## Calculated mean nearest-neighbour distance and density for crystals of space group I4/mmm

Here you will find calculated values of the mean nearest-neighbour distance and density for 7 crystals of space group I4/mmm. The calculations were done with SevenNet-l3i5 in SevenNet. The mean atomic mass in the table is not a result of the calculations. It follows directly from the chemical formula.

| crystal | mean atomic mass (u) | mean nearest-neighbour distance (Å) | density (g/cm³) |
|---|---|---|---|
| AlAu2 | 140.3 | 2.750 | 13.777 |
| CaMnPb2 | 127.4 | 3.098 | 7.901 |
| AlRu7 | 91.8 | 2.616 | 10.827 |
| Ni4Ru5 | 82.2 | 2.545 | 10.848 |
| La2SnO4 | 65.8 | 2.133 | 6.131 |
| Li2MgNb2O7 | 28.0 | 2.045 | 3.858 |
| Al2ClF5 | 23.1 | 1.883 | 2.816 |

The mean nearest-neighbour distance ranges from 1.883 Å for Al2ClF5 to 3.098 Å for CaMnPb2. The mean nearest-neighbour distance and the mean atomic mass tend to go together in this table: a larger mean nearest-neighbour distance usually comes with a higher mean atomic mass. CaMnPb2 and AlAu2 go against this tendency. The mean nearest-neighbour distance of CaMnPb2 (3.098 Å) is larger than that of AlAu2 (2.750 Å), yet its mean atomic mass (127.4 u) is lower than the mean atomic mass of AlAu2 (140.3 u).